**Computed mean nearest-neighbour distance, formation energy and density across crystals of space group P6_3/mmc**

Calculations with PET-MAD-S 1.6, carried out in UPET 0.3.1, give the mean nearest-neighbour distance, formation energy and density of the 8 crystals of space group P6_3/mmc listed below. No calculation is needed for the mean atomic mass, which is given by the formula.

```
crystal  mean nearest-neighbour distance (Å)  mean atomic mass (u)  formation energy (eV/atom)  density (g/cm³)
Sc2Al                                   2.91                    39                     −0.3815             3.04
Cs2S                                    3.54                    99                     −1.1995             4.33
Sc2GaN3                                 2.09                    34                     −1.4921             4.43
V4SiC3                                  2.10                    33                     −0.6137             5.50
BeCuAs                                  2.37                    49                      0.2181             5.63
BiTe                                    3.18                   168                      0.1035             6.66
PdGe                                    2.49                    90                     −0.0659             7.37
PtIr3                                   2.73                   193                      0.1412            22.02
```

A tendency can be seen for the mean atomic mass to be higher in crystals whose mean nearest-neighbour distance is larger. An exception to the tendency is found in Sc2Al and PdGe, where the mean nearest-neighbour distance is larger for Sc2Al (2.91 Å versus 2.49 Å) while the mean atomic mass of Sc2Al is lower (39 u versus 90 u). With 3.54 Å, Cs2S shows the largest mean nearest-neighbour distance of the set, whereas Sc2GaN3, at 2.09 Å, shows the smallest mean nearest-neighbour distance.